Calculated defect formation energy and maximum shift of a host atom for 9 copper interstitials in crystals that contain tin. Method r2SCAN, program unnamed.

| crystal | crystal structure | defect | defect formation energy (eV) | max. shift of a host atom (Å) |
|---|---|---|---|---|
| SnTe2 | Fd-3m | Cu interstitial, cell of 25 atoms | −0.223 | 0.09 |
| Zr5CuSn3 | P6_3/mcm | Cu interstitial, cell of 37 atoms | 2.111 | 1.06 |
| SnSiO4 | C222_1 | Cu interstitial, cell of 25 atoms | 2.018 | 0.20 |
| Os3Sn15O14 | Cm | Cu interstitial, cell of 33 atoms | 2.614 | 0.24 |
| MgCdSn2O6 | R3 | Cu interstitial, cell of 41 atoms | 3.635 | 0.32 |
| Si9GeSn2 | P31m | Cu interstitial, cell of 37 atoms | 1.457 | 0.04 |
| Si2Sn | C2/m | Cu interstitial, cell of 37 atoms | 1.529 | 0.09 |
| SnC | R3m | Cu interstitial, cell of 33 atoms | 2.614 | 0.12 |
| Cu6SnO8 | Fm-3m | Cu interstitial, cell of 31 atoms | 2.026 | 0.06 |

The Cu interstitial in Zr5CuSn3 has the largest maximum shift of a host atom in the table, 1.06 Å. The Cu interstitial in Si9GeSn2 has the smallest, 0.04 Å. Crystals with a higher defect formation energy mostly have a larger maximum shift of a host atom as well. The Cu interstitial in Os3Sn15O14 vs the Cu interstitial in Zr5CuSn3: the defect formation energy of the Cu interstitial in Os3Sn15O14 is higher (2.614 eV vs 2.111 eV), its maximum shift of a host atom smaller (0.24 Å vs 1.06 Å). Contrary to the trend. The defects are neutral. Their energies refer to atoms exchanged with the pure elements.